I ran PBEsol calculations in VASP for 14 point defects in crystals that contain sulfur, and the table gives the gap between filled and empty levels, defect formation energy and outward shift of the neighbours that came out of them.

```
crystal,crystal structure,defect,gap between filled and empty levels (eV),defect formation energy (eV),mean outward shift of neighbours (Å)
Mg2Zn3SeS4,R3m,"Se-on-S antisite (site 2 of 4), cell of 30 atoms",1.8,0.267,0.09
Y2Se2S,P-6m2,"Y vacancy (6-fold site), −1% biaxial strain in the (0001) plane, cell of 34 atoms",0.0,6.287,0.54
HfSnS4,Imma,"Sn-on-Hf antisite, cell of 24 atoms",0.4,3.378,0.03
PbSnS2,Pmmm,"Sn-on-Pb antisite (site 1 of 2), cell of 24 atoms",0.0,0.194,-0.05
MnCd4S5,R3m,"Cd vacancy (site 1 of 4), cell of 29 atoms",0.0,2.780,-0.06
SnS2,Fd-3m,"Sn-on-S antisite, cell of 24 atoms",0.0,0.694,0.01
Zn3Cd2Se2S3,R3m,"S-on-Cd antisite (next to 4 S), cell of 30 atoms",1.1,3.046,-0.03
Cd4TeSeS2,R3m,"Se-on-S antisite (site 2 of 2), cell of 32 atoms",0.0,0.070,0.08
Zn2SeS,R3m,"S-on-Se antisite, cell of 28 atoms",1.5,-0.331,-0.09
W2MoSe2S4,–,"Se-on-W antisite (next to 4 S and 2 Se), sheet, cell of 27 atoms",0.1,5.854,0.10
CdZnS2,P3m1,"S vacancy (next to 1 Cd and 3 Zn), cell of 31 atoms",1.3,3.330,-0.18
Pb6Te2Se3S,Pm,"S-on-Pb antisite (site 2 of 6), cell of 24 atoms",0.4,2.072,0.08
Li2AlInS4,I-4,"In-on-Al antisite, cell of 32 atoms",2.7,1.443,0.19
Cd5Te2SeS2,R3m,"Se-on-S antisite (site 1 of 2), cell of 30 atoms",0.0,0.024,0.09
```

The outward shift of the neighbours ranges from -0.18 Å for the S vacancy in CdZnS2 to 0.54 Å for the Y vacancy in Y2Se2S. If I sort the crystals by outward shift of the neighbours, the defect formation energies show no clear pattern along the list. The 4 crystals that contain zinc have a mean outward shift of the neighbours of -0.05 Å, the others one of 0.10 Å.

The defects are neutral, and their energies are for atoms exchanged with the pure elements.